### The lattice parameter a and density of states near the Fermi level of crystals of space group P-6m2 that contain tellurium

For this report I calculated the lattice parameter a and density of states near the Fermi level of 13 crystals of space group P-6m2 that contain tellurium, using rev-vdW-DF2 in Quantum ESPRESSO, and the results are gathered in the table below.

| crystal | a (Å) | DOS within 0.2 eV of the Fermi level (states/eV per atom) |
|---|---|---|
| CdPbTe2 | 4.5899 | 0.371 |
| MgSnTeSe | 4.5195 | 0.579 |
| TaBiTe4 | 3.7712 | 0.892 |
| ZrMoTe4 | 3.7127 | 0.339 |
| HfMoTe4 | 3.7092 | 0.282 |
| TaSnTe2S2 | 3.6549 | 0.557 |
| TiMoTe4 | 3.6363 | 0.320 |
| TiWTe4 | 3.6346 | 0.336 |
| MoSnTe4 | 3.6228 | 0.398 |
| WSnTe4 | 3.6225 | 0.392 |
| NbWTe4 | 3.6136 | 0.573 |
| ReWTe2S2 | 3.4073 | 0.313 |
| ZrReTe2S2 | 3.3957 | 0.963 |

Of the crystals in the table, CdPbTe2 has the largest lattice parameter a (4.5899 Å) and ZrReTe2S2 has the smallest lattice parameter a (3.3957 Å). No clear trend links the lattice parameter a to the density of states near the Fermi level in this set of results. With nearly equal density of states near the Fermi level, 0.579 states/eV per atom for MgSnTeSe and 0.573 states/eV per atom for NbWTe4, the two crystals still have a clearly different lattice parameter a, 4.5195 Å and 3.6136 Å. If the table is split into the 3 crystals that contain sulfur and the remainder, the mean lattice parameter a is 3.4860 Å for the first group and 3.8432 Å for the second.